Calculations with PET-OMAD-S+D3(BJ) in UPET 0.3.1 gave the elastic constant C13 and Young's modulus shown here for 9 crystals of space group R3m.

```
crystal    C13 (GPa)  Young's modulus (GPa)
Zn2NCl          21.2                  40.29
WPBr            30.4                 103.73
Al4SbAs3        37.9                  83.84
MgZnSe2         38.9                  50.07
As2Te2S         50.8                  57.71
Al4B3As6N       59.9                 110.58
YAl2InN4        66.7                 319.71
TiSi3C4         88.0                 234.18
HfSiC2         103.8                 145.20
```

Zn2NCl has the lowest elastic constant C13 in the table, at 21.2 GPa. The highest elastic constant C13, 103.8 GPa, is found for HfSiC2. The table shows a tendency for the elastic constant C13 to be higher in crystals whose Young's modulus is higher. Against the trend, WPBr, although its Young's modulus (103.73 GPa) is higher than that of MgZnSe2 (50.07 GPa), has an elastic constant C13 of 30.4 GPa, which is lower than the 38.9 GPa of MgZnSe2. Likewise, YAl2InN4 has a higher Young's modulus than HfSiC2 (319.71 GPa and 145.20 GPa), but a lower elastic constant C13 (66.7 GPa and 103.8 GPa).